Computed band gap and effective hole mass for a set of crystals of space group P-4m2

Calculated values of band gap and effective hole mass are given for 12 crystals of space group P-4m2. All calculations were carried out in VASP 6.6.1 at the mBJ level. Prior to these calculations, the structures had been relaxed using r2SCAN.

```
crystal      band gap (eV)  hole mass (mₑ)
TaBiO4                 2.2             1.0
In2SbP                 0.4             0.1
Al3CuAs2Se2            1.6             0.7
YNbO4                  2.7             1.5
LuNbO4                 2.1             2.1
Al2SbAs                1.4             0.3
AlGaIn2Sb4             0.7             0.1
ScNbO4                 2.8             1.4
Cd2TeSe                1.6             0.3
LiAl3As2Se2            2.7             0.6
LuTaO4                 4.1             1.7
Al3CuAs2S2             1.8             0.9
```

The band gaps range from 0.4 eV for In2SbP to 4.1 eV for LuTaO4. In general, the effective hole mass is larger where the band gap is larger. A counterexample is ScNbO4, whose band gap (2.8 eV) is larger than that of LuNbO4 (2.1 eV) but whose effective hole mass (1.4 mₑ) is smaller than the value for LuNbO4 (2.1 mₑ). Whether each of these crystals can be synthesised is not established by such calculations. Some are known only as hypothetical structures.